# Calculated formation energy and net spin moment per atom of crystals that contain chromium

The table below lists the formation energy and net spin moment per atom of 9 crystals that contain chromium, calculated with PBEsol in Quantum ESPRESSO 7.5. The mean atomic mass listed in the table is not a result of the calculations but follows directly from the chemical formula.

| crystal | structure | formation energy (eV/atom) | net moment per atom (μB) | mean atomic mass (u) |
|---|---|---|---|---|
| LiCr4SbO8 | I-4m2 | -1.86 | 0.00 | 33 |
| NaMn3CrO8 | P-1 | -1.85 | 0.00 | 28 |
| ZrHfCrN3 | P3m1 | -1.48 | 0.00 | 61 |
| Ti4CrAlN2 | P-6m2 | -1.07 | 0.29 | 37 |
| TiCrN2 | P-6 | -1.02 | 0.05 | 32 |
| MnCrN2F2 | Cmmm | -0.97 | 0.83 | 29 |
| Nb2CrCN2 | Imm2 | -0.80 | 0.30 | 46 |
| CrCoBr4 | Cmmm | -0.56 | 0.17 | 72 |
| ZrCrSb2 | P-3m1 | -0.30 | 0.73 | 97 |

As a general tendency, rather than a rule, the crystals with a higher formation energy are also those with a larger net spin moment per atom. Compared with MnCrN2F2, CrCoBr4 has the higher formation energy (-0.56 eV/atom against -0.97 eV/atom) and nevertheless the smaller net spin moment per atom (0.17 μB against 0.83 μB), contrary to the tendency.